## Density of states near the Fermi level and work function of films with (0001) faces from calculation

In the following table you will find 12 films with (0001) faces together with their density of states near the Fermi level and work function. All of these numbers were calculated with PBEsol in CP2K 2026.2. The geometries were fixed in advance by a relaxation with r2SCAN, and these calculations used them as they were.

```
crystal         crystal structure    film  DOS within 0.2 eV of the Fermi level (states/eV per atom)  work function (eV)
Pd2Pt7(0001)                P-31m   6.8 Å                                                      2.472               5.979
Ni3Sn(0001)              P6_3/mmc   4.2 Å                                                      1.636               4.798
ScCd3(0001)              P6_3/mmc   4.8 Å                                                      1.226               4.051
TaGe2(0001)                P6_222   9.0 Å                                                      0.777               4.410
NbSi2(0001)                P6_222   8.8 Å                                                      0.773               4.247
Pt4B(0001)                   R-3m  21.0 Å                                                      0.747               5.698
Al4CoIr2(0001)               R-3m  19.9 Å                                                      0.520               4.583
Cu3Sn(0001)              P6_3/mmc   4.2 Å                                                      0.516               4.508
BaMo3Te3(0001)             P6_3/m   9.1 Å                                                      0.398               3.458
LiZn3(0001)              P6_3/mmc   6.4 Å                                                      0.375               4.348
Cu3Ge(0001)              P6_3/mmc  12.5 Å                                                      0.300               4.919
AgAu2(0001)             CdI2 type  14.1 Å                                                      0.285               5.239
```

If I sort the crystals by density of states near the Fermi level, the work functions show no clear pattern along the list.